### Band gap and formation energy of crystals of space group I4/mmm that contain chlorine

For 10 crystals of space group I4/mmm that contain chlorine, we worked out the band gap and formation energy. The method was r2SCAN, and the program was GPAW 26.7.0. The table shows the values.

```
crystal        band gap (eV)  formation energy (eV/atom)
Cd4CCl4                  0.9                      -0.498
Tl2CdCl4                 3.4                      -1.244
Cs2AgAuCl6               0.6                      -1.317
Cs2SnPbBr2Cl4            1.3                      -1.645
Cs2SnBr4Cl2              2.0                      -1.653
Cs2Pb2BrCl5              2.2                      -1.739
Li6VBr4Cl4               2.5                      -1.864
Cs2BaSnBr2Cl4            3.6                      -2.027
Cs2InAgCl2F4             2.7                      -2.267
Na3ScCl4F2               4.8                      -2.533
```

In most cases, a higher formation energy goes with a smaller band gap. There may be exceptions. An exception is Tl2CdCl4. Its formation energy is higher than that of Cs2SnBr4Cl2, at -1.244 eV/atom against -1.653 eV/atom. Its band gap is larger, though, at 3.4 eV against 2.0 eV. Of all the crystals, Cd4CCl4 has the highest formation energy (-0.498 eV/atom). Na3ScCl4F2 has the lowest formation energy (-2.533 eV/atom).